Listed below are 7 crystals that contain sulfur with their formation energy, Debye temperature and Poisson's ratio. All values were computed with PET-OMAD-S using UPET 0.3.1.

| crystal | formation energy (eV/atom) | elastic Debye temperature (K) | Poisson's ratio |
|---|---|---|---|
| Cd6SeS5 (P31m) | −0.6211 | 206 | 0.37 |
| ZnCdHgS3 (Imm2) | −0.5342 | 223 | 0.36 |
| Sn4S5 (I4/m) | −0.4385 | 237 | 0.33 |
| AlGaAg2S4 (I-4) | −0.6411 | 256 | 0.37 |
| MgAl2In2CdS8 (Imm2) | −0.9200 | 319 | 0.34 |
| MgS (rock salt) | −1.4982 | 569 | 0.20 |
| Sc4S3N (Pm-3m) | −1.8516 | 587 | 0.23 |

- No crystal in the table exceeds the formation energy of Sn4S5, which is −0.4385 eV/atom. None falls below that of Sc4S3N, which is −1.8516 eV/atom.
- The Debye temperature and the formation energy broadly move in opposite directions across the table.
- Sn4S5 and Cd6SeS5 depart from this. Sn4S5 has the higher Debye temperature (237 K against 206 K), yet its formation energy is higher (−0.4385 eV/atom against −0.6211 eV/atom).